# Crystals of two elements: electron–phonon coupling constant, phonon-limited resistivity at 300 K, basal-plane Drude plasma energy and volume per atom

The table lists electron–phonon coupling constant, phonon-limited resistivity at 300 K, basal-plane Drude plasma energy and volume per atom for 8 crystals of two elements. All values were calculated with r2SCAN in the unnamed code.

| crystal | electron–phonon coupling λ | resistivity from phonons at 300 K (μΩ cm) | basal-plane Drude plasma energy (eV) | volume per atom (Å³) |
|---|---|---|---|---|
| ScTi5 (P-62m) | 0.452 | 59.37 | 3.2 | 18.287 |
| BaSi2 (CdI2 type) | 0.362 | 32.67 | 3.7 | 25.555 |
| VS (WC type) | 0.295 | 16.17 | 4.1 | 13.131 |
| Ta2Si (CdI2 type) | 0.363 | 22.14 | 4.4 | 17.515 |
| V2Pd (P4/nmm) | 0.581 | 25.47 | 5.3 | 13.804 |
| TaV (P4/mmm) | 1.276 | 31.88 | 7.3 | 15.776 |
| CuAg2 (I4/mmm) | 0.175 | 2.50 | 8.8 | 15.364 |
| Al3Ag (I4/mmm) | 0.522 | 5.96 | 10.5 | 16.528 |

No crystal here exceeds ScTi5 in phonon-limited resistivity at 300 K, at 59.37 μΩ cm. None falls below CuAg2, at 2.50 μΩ cm. The trend is negative. A higher basal-plane Drude plasma energy usually comes with a lower phonon-limited resistivity at 300 K. Not every pair fits. For TaV, the basal-plane Drude plasma energy is 7.3 eV, higher than the 4.1 eV of VS. Its phonon-limited resistivity at 300 K of 31.88 μΩ cm is higher than the 16.17 μΩ cm of VS.